Below you will find substitution energy and distance to the site's neighbours of 13 gallium-doped crystals. The numbers come from PBEsol calculations run in Quantum ESPRESSO 7.5.

| crystal | crystal structure | defect | substitution energy (eV) | mean distance to neighbours (Å) |
|---|---|---|---|---|
| LiCd5O3F5 | R3m | Ga-doped, cell of 28 atoms | −1.61 | 1.89 |
| Zn3CdO4 | P3m1 | Ga-doped, cell of 32 atoms | −0.78 | 1.90 |
| CdCu2SnSe4 | I-42m | Ga-doped, cell of 32 atoms | −0.48 | 2.44 |
| Ti3Al | P6_3/mmc | Ga-doped, cell of 24 atoms | −0.26 | 2.82 |
| InCuSe2 | I-42d | Ga-doped, cell of 32 atoms | −0.12 | 2.46 |
| KCdSb | P4/nmm | Ga-doped, cell of 24 atoms | 0.20 | 2.85 |
| TaGe2B | P3m1 | Ga-doped, cell of 36 atoms | 0.27 | 2.18 |
| MgZnO2 | R-3m | Ga-doped, cell of 28 atoms | 1.20 | 2.08 |
| ScAl2InS6 | R3 | Ga-doped, cell of 40 atoms | 1.32 | 2.48 |
| YSc2N3 | Immm | Ga-doped, cell of 30 atoms | 4.40 | 2.31 |
| MgO | rock salt | Ga-doped, cell of 32 atoms | 4.51 | 2.18 |
| BeF2 | P6_222 | Ga-doped, cell of 27 atoms | 4.65 | 1.97 |
| HfTiO4 | P2_12_12 | Ga-doped, cell of 24 atoms | 5.95 | 2.01 |

Ga-doped HfTiO4 comes out on top for substitution energy with 5.95 eV, while Ga-doped LiCd5O3F5 sits at the bottom with −1.61 eV. Knowing the substitution energy of a crystal here tells you little about its distance to the site's neighbours. Taking the 4 crystals that contain cadmium as one group, their mean substitution energy is −0.67 eV, while the rest of the table averages 2.44 eV.